### Crystals of space group P-6m2: calculated Fermi velocity and density of states near the Fermi level

The Fermi velocity and density of states near the Fermi level given here for 13 crystals of space group P-6m2 were obtained by calculation, with r2SCAN as the method and GPAW as the code. The structures used here were relaxed beforehand with PBE, a separate method from the one used for the properties. The mean atomic mass listed here is derived from the formula, not computed by the workflow.

```
crystal   mean Fermi velocity (×10⁵ m/s)  DOS within 0.2 eV of the Fermi level (states/eV per atom)  mean atomic mass (u)
RuBC                               5.142                                                       0.45                    41
CdSiN2                             3.971                                                       0.41                    42
NbCrC2                             3.108                                                       0.57                    42
LiInPCl                            2.299                                                       0.71                    47
LiInAsCl                           2.292                                                       1.06                    58
Ni2PI                              3.488                                                       0.77                    69
Co2CuRu                            2.839                                                       0.92                    71
ZrTiGe2                            3.882                                                       0.22                    71
TaNbC2                             6.252                                                       0.42                    74
TaMoN2                             4.602                                                       0.47                    76
Pd2TeSe                            5.061                                                       0.53                   105
AgSn3                             10.189                                                       0.45                   116
TaPbSe2                            5.310                                                       0.42                   137
```

Among all entries, LiInAsCl shows the highest density of states near the Fermi level and ZrTiGe2 the lowest density of states near the Fermi level, with values of 1.06 states/eV per atom and 0.22 states/eV per atom respectively. For most pairs of crystals in the table, the one whose Fermi velocity is higher has the lower density of states near the Fermi level.

A counterexample appears with AgSn3 and ZrTiGe2: with 10.189 ×10⁵ m/s against 3.882 ×10⁵ m/s, AgSn3 has the higher Fermi velocity, and still its density of states near the Fermi level is higher, at 0.45 states/eV per atom compared with 0.22 states/eV per atom. With Fermi velocity values of 2.299 ×10⁵ m/s and 2.292 ×10⁵ m/s, LiInPCl and LiInAsCl are close in this respect, but their density of states near the Fermi level values of 0.71 states/eV per atom and 1.06 states/eV per atom set them clearly apart.